Computed elastic constant C12, elastic constant C44 and density of crystals that contain zinc

For each of 17 crystals that contain zinc, the table gives the elastic constant C12, elastic constant C44 and density as calculated with SevenNet-l3i5 in SevenNet 0.13.0.

```
crystal        structure  C12 (GPa)  C44 (GPa)  density (g/cm³)
VZn3          Cu3Au type      117.4         73              7.3
ZnCuAs      half-Heusler       74.0         18              6.6
Zn2SnTeSe2         P-3m1       42.4         22              6.3
ZnHgSeS              R3m       35.4         14              6.2
Mn2ZnCdO4         P4/mmm      131.7         53              6.2
Li4Zn2SnPb          R-3m       23.9          8              5.8
MgZn3Se4           Pm-3m       50.2         35              5.6
ZnCd2Te3           I-4m2       19.8         20              5.5
Zn3CdTe4           P-43m       35.3         25              5.5
ZrTiZn2O6             R3      142.6         14              5.3
Zn2TeSe             P3m1       41.2         18              5.2
ZnSiN2               R3m      130.5         69              4.7
ZnF2              rutile       83.2         31              4.7
Mg3ZnO4             R-3m       90.0         68              4.3
Zn4SeS3             P3m1       51.2         23              4.3
MgZnSe2           P6_3mc       38.8         14              4.0
Cs2Zn3N2O         P6/mmm       82.8          2              3.6
```

At the top of the density range is VZn3 with 7.3 g/cm³, and at the bottom is Cs2Zn3N2O with 3.6 g/cm³. Knowing the density of a crystal in this set says little about its elastic constant C44.

For Zn2SnTeSe2 the elastic constant C44 is 22 GPa and for Mn2ZnCdO4 it is 53 GPa, a clear difference, even though their density values, 6.3 g/cm³ and 6.2 g/cm³, are nearly the same. Averaged over the 3 crystals that contain magnesium, the density is 4.6 g/cm³. For the rest it is 5.5 g/cm³. The calculations here do not establish that each crystal can be made. A few of them exist only on paper.